Volume per atom, formation energy and Debye temperature of crystals of space group C2/m that contain nickel

The table lists the volume per atom, formation energy and Debye temperature of 11 crystals of space group C2/m that contain nickel, calculated with MACE-MPA-0 in MACE.

```
crystal,volume per atom (Å³),formation energy (eV/atom),elastic Debye temperature (K)
CoNiMo6B6,10.28,-0.51,686.2
Fe2CoNi4Pd,11.89,-0.03,474.3
FeCo2Ni2,11.13,-0.01,473.9
Fe2Ni3,11.34,-0.03,462.5
Ni5Pd,11.76,0.04,437.0
Fe3Ni2Pt,12.34,-0.11,376.9
NiCu2Pt,12.76,-0.09,331.6
Mg4Ni3,16.34,-0.06,327.5
Fe3NiAg2Pt6,14.80,-0.07,302.4
CsLaNi4As4,19.76,-0.49,226.3
NiAg2Hg,17.11,0.16,176.0
```

The Debye temperature and the volume per atom tend to move in opposite directions: a higher Debye temperature usually comes with a smaller volume per atom. The tendency does not hold for Fe2CoNi4Pd and Fe2Ni3. Although Fe2CoNi4Pd has a higher Debye temperature (474.3 K against 462.5 K), its volume per atom is larger than that of Fe2Ni3 (11.89 Å³ against 11.34 Å³).